Here are the elastic constant C44, elastic constant C13 and lattice parameter a of 7 crystals of the CdI2 type, as obtained from vdW-DF-C09 calculations with SIESTA 5.4.2.

```
crystal,C44 (GPa),C13 (GPa),a (Å)
TiS2,21.1,14,3.37
VS2,25.2,20,3.16
PtSe2,36.1,47,3.76
PtTe2,30.3,44,4.05
SnS2,15.7,20,3.70
HfS2,16.4,12,3.59
ZrS2,16.7,13,3.63
```

Of all entries, PtSe2 has the highest elastic constant C13 (47 GPa), while the elastic constant C13 of HfS2 is lowest (12 GPa). There is a tendency for the elastic constant C13 to be higher where the elastic constant C44 is higher.

The trend breaks for ZrS2 and SnS2. Although ZrS2 has the higher elastic constant C44 of the two (16.7 GPa and 15.7 GPa), its elastic constant C13 is lower, at 13 GPa against 20 GPa. The elastic constant C13 falls steadily down the group in TiS2 14 GPa, ZrS2 13 GPa, HfS2 12 GPa.